Change in volume per atom and distance to the site's neighbours calculated for point defects in crystals that contain silicon

The table gives the change in volume per atom and distance to the site's neighbours calculated for 12 point defects in crystals that contain silicon. The calculations were performed with UPET 0.3.1 at the PET-MAD-S 1.6 level.

| crystal | crystal structure | defect | change in volume (%) | mean distance to neighbours (Å) |
|---|---|---|---|---|
| WSi2 | P6_222 | 16.7% S | 1.78 | 2.6356 |
| Si5Ge | Cmc2_1 | 16.7% P | -0.83 | 2.3411 |
| ThRhSi3 | I4mm | Al-doped, cell of 25 atoms | 0.61 | 2.5220 |
| TaSi4C5 | R3m | 5% B | 1.21 | 1.9454 |
| PtSi | Pnma | 12.5% Ga | 0.49 | 2.6611 |
| TaWSi4 | C2/m | 16.7% Nb | 0.68 | 2.6578 |
| NbSi2C3 | R3 | P-doped, cell of 24 atoms | 2.09 | 2.3693 |
| W5Si8Ge2 | I4mm | 10% Nb | 0.74 | 2.6591 |
| HfTi3Si4 | Pm | 8.33% Nb | 0.07 | 2.6571 |
| SiC | R-3m | 7.14% Ga | 1.45 | 2.0177 |
| TiSi2 | Fddd | 12.5% Hf | 2.17 | 2.7354 |
| Si4GeC | Cm | B-doped, cell of 36 atoms | 1.04 | 2.0601 |

The distance to the site's neighbours does not vary in any systematic way with the change in volume per atom for these crystals. When the crystals are grouped, the 3 that contain germanium show a mean change in volume per atom of 0.32 %, while the remainder show 1.17 %. The change in volume per atom ranges from -0.83 % for Si5Ge with 16.7% P to 2.17 % for TiSi2 with 12.5% Hf.